Maximum gap near the Fermi level and maximum atomic spin moment in point defects in crystals that contain zinc

This entry collects maximum gap near the Fermi level and maximum atomic spin moment for 7 point defects in crystals that contain zinc. None of the values is measured: I calculated all of them in Quantum ESPRESSO with PBEsol.

\begin{tabular}{lrrrr}
\hline
crystal & crystal structure & defect & max. gap near the Fermi level (eV) & max. spin moment of an atom (μB) \\
\hline
ZnSiO3 & C2/m & Si vacancy, cell of 29 atoms & 2.4 & 0.80 \\
MgZnO2 & P-4m2 & Mg vacancy, cell of 31 atoms & 1.9 & 0.27 \\
Zn2GeSnO6 & R3 & Zn-on-Ge antisite, cell of 40 atoms & 1.5 & 0.15 \\
ZnS & P6\_3mc & 12.5\% N & 1.0 & 0.54 \\
MgZn2In2O6 & R3m & 5.56\% N & 0.9 & 0.28 \\
ZnCu2GeS4 & I-42m & Ge vacancy, cell of 31 atoms & 0.4 & 0.00 \\
ZnSnO3 & C2/m & 8.33\% N & 0.3 & 0.58 \\
\hline
\end{tabular}

I find no clear connection between maximum atomic spin moment and maximum gap near the Fermi level among these crystals. Of the crystals listed, the Si vacancy in ZnSiO3 has the largest maximum gap near the Fermi level, 2.4 eV, and ZnSnO3 with 8.33% N the smallest, 0.3 eV.